## Density, mean nearest-neighbour distance and density of states near the Fermi level of crystals that contain gallium

For 11 crystals that contain gallium, density, mean nearest-neighbour distance and density of states near the Fermi level were calculated with PBE, using Quantum ESPRESSO.

| crystal | structure | density (g/cm³) | mean nearest-neighbour distance (Å) | DOS within 0.2 eV of the Fermi level (states/eV per atom) |
|---|---|---|---|---|
| GaH2F | P4/mmm | 3.2 | 1.7859 | 0.06 |
| Zr6Ga2Pt | P-62m | 7.8 | 2.8518 | 1.07 |
| Y2GaAg | P4/mmm | 6.3 | 3.1195 | 0.68 |
| Zr2Ga | I4/mcm | 6.8 | 2.8311 | 0.99 |
| Zr6Ga2Co | P-62m | 6.9 | 2.7711 | 1.19 |
| GaCu2IN2 | I-4m2 | 6.9 | 2.1878 | 0.37 |
| Ga2BiAs | R3m | 6.2 | 2.5718 | 0.13 |
| AlGaNi2 | P4/mmm | 7.2 | 2.5160 | 0.42 |
| Ga2BiP | R3m | 5.9 | 2.4913 | 0.17 |
| Ca2LiGaO4 | P4/mmm | 3.7 | 2.0643 | 0.19 |
| GaN | WC type | 6.7 | 2.1819 | 0.27 |

A higher density of states near the Fermi level is mostly found in crystals whose mean nearest-neighbour distance is larger. Y2GaAg does not fit this trend. Its mean nearest-neighbour distance is larger than that of Zr6Ga2Co (3.1195 Å against 2.7711 Å), yet its density of states near the Fermi level is lower (0.68 states/eV per atom against 1.19 states/eV per atom).